Calculated band gap, Fermi velocity, density of states near the Fermi level and density for crystals that contain zinc

Below are band gap, Fermi velocity, density of states near the Fermi level and density of 14 crystals that contain zinc. They come from r2SCAN calculations run in GPAW 26.7.0.

```
crystal	structure	band gap (eV)	mean Fermi velocity (×10⁵ m/s)	DOS within 0.2 eV of the Fermi level (states/eV per atom)	density (g/cm³)
ZnGa2Pt	P-3m1	0.0	9.1	0.413	9.532
ZnPt	P4/mmm	0.0	11.8	0.206	15.191
HgZnTe2	P4/mmm	0.0	7.7	0.400	8.312
ZnRh	CsCl type	0.0	5.9	0.601	10.354
YZn	R-3m	0.0	4.4	0.955	5.095
ZnPbSeS	P4/mmm	0.0	7.3	0.186	6.917
Zn2AsBr	R-3m	0.0	7.0	0.164	5.790
Zn2TeSe	R-3m	0.0	5.8	0.274	6.647
LiZnPtSn	F-43m	0.0	10.3	0.252	10.098
TiTaZnPt	P4mm	0.0	3.8	0.894	12.752
ZrZn	CsCl type	0.0	3.5	0.232	7.092
Sc2ZnPd	Heusler	0.0	5.3	0.592	5.958
ZnAl	Fd-3m	0.0	13.6	0.339	4.841
LiZn	CsCl type	0.0	11.2	0.290	4.212
```

Between the Fermi velocity and the density, this table shows no clear connection.